This table covers 9 crystals that contain lithium. For each it gives transverse speed of sound and elastic constant C12, as calculated with PET-OMAD-S using UPET.

<table>
<tr><th>crystal</th><th>structure</th><th>transverse speed of sound (km/s)</th><th>C12 (GPa)</th></tr>
<tr><td>Li2TaVSe6</td><td>R3</td><td>1.655</td><td>25.8</td></tr>
<tr><td>LiSiGe</td><td>R3m</td><td>2.990</td><td>34.2</td></tr>
<tr><td>CsLiTe</td><td>P4/nmm</td><td>1.343</td><td>7.3</td></tr>
<tr><td>LiTaO3</td><td>R-3</td><td>2.170</td><td>114.0</td></tr>
<tr><td>LiNO3</td><td>R-3c</td><td>3.618</td><td>25.1</td></tr>
<tr><td>LiAl2Pt</td><td>Heusler</td><td>2.545</td><td>109.7</td></tr>
<tr><td>Li3N</td><td>P6_3/mmc</td><td>5.464</td><td>55.8</td></tr>
<tr><td>LiZnH2</td><td>P4/mmm</td><td>2.636</td><td>62.2</td></tr>
<tr><td>Li2GaIr</td><td>F-43m</td><td>2.109</td><td>90.5</td></tr>
</table>

Knowing the transverse speed of sound of a crystal here says little about its elastic constant C12. The elastic constant C12 is highest for LiTaO3 (114.0 GPa) and lowest for CsLiTe (7.3 GPa).